The table below lists the change in volume per atom and distance to the site's neighbours of 8 point defects in crystals that contain oxygen, as calculated with PET-OMat-S in UPET.

| crystal | crystal structure | defect | change in volume (%) | mean distance to neighbours (Å) |
|---|---|---|---|---|
| YBi2ClO4 | P4/mmm | I-doped, cell of 32 atoms | 2.913 | 3.70 |
| SrHfO3 | I4/mcm | Bi-doped, cell of 40 atoms | -0.312 | 2.64 |
| MgZnCdO3 | P3m1 | Fe-doped, cell of 24 atoms | 0.397 | 2.20 |
| Ag2O3 | Fdd2 | 12.5% In | 0.748 | 2.19 |
| ZnGeO3 | R-3 | 12.5% B | -0.397 | 2.17 |
| MgAl2O4 | spinel | Na-doped, cell of 28 atoms | 2.297 | 2.10 |
| LuAlGa2O6 | R3 | Mg-doped, cell of 40 atoms | 1.848 | 2.08 |
| BaZrP2O8 | P-3m1 | Si-doped, cell of 36 atoms | 0.933 | 1.63 |

Of all the crystals listed, I-doped YBi2ClO4 has the largest distance to the site's neighbours (3.70 Å) and Si-doped BaZrP2O8 the smallest (1.63 Å). There is no obvious connection here between distance to the site's neighbours and change in volume per atom.